This entry collects net spin moments per atom of 12 crystals that contain titanium. We calculated everything with r2SCAN+rVV10, using VASP 6.6.1. The crystal structures were relaxed beforehand with PBE. The column for mean atomic mass is just taken from the formula, no calculation involved.

```
crystal             structure  net moment per atom (μB)  mean atomic mass (u)
TiMnO3                    R-3                     0.000                  30.2
TiNbV2O8                 Cmm2                     0.250                  30.9
TiCrN2                   P3m1                     0.693                  32.0
ZrTi2NbO8                 P-1                     0.084                  34.0
TiNb2VO8                 C2/m                     0.230                  34.4
TiV2WO8                  C2/m                     0.332                  38.5
TiV2WS8                  C2/m                     0.267                  49.2
EuTiO3       cubic perovskite                     1.389                  49.6
Hf2TiNbO8               P-4m2                     0.036                  52.1
LaTiFe4Si4               C2/m                     0.361                  52.2
Ti3Co3SiGe2               P-6                     0.182                  54.9
TiV2WSe8                 C2/m                     0.315                  80.4
```

In this table, net spin moment per atom and mean atomic mass don't show any clear relation. The net spin moment per atom shows no steady trend down the group: TiV2WO8 0.332 μB, TiV2WS8 0.267 μB, TiV2WSe8 0.315 μB. Of all crystals in the table, EuTiO3 has the largest net spin moment per atom (1.389 μB) and TiMnO3 the smallest net spin moment per atom (0.000 μB).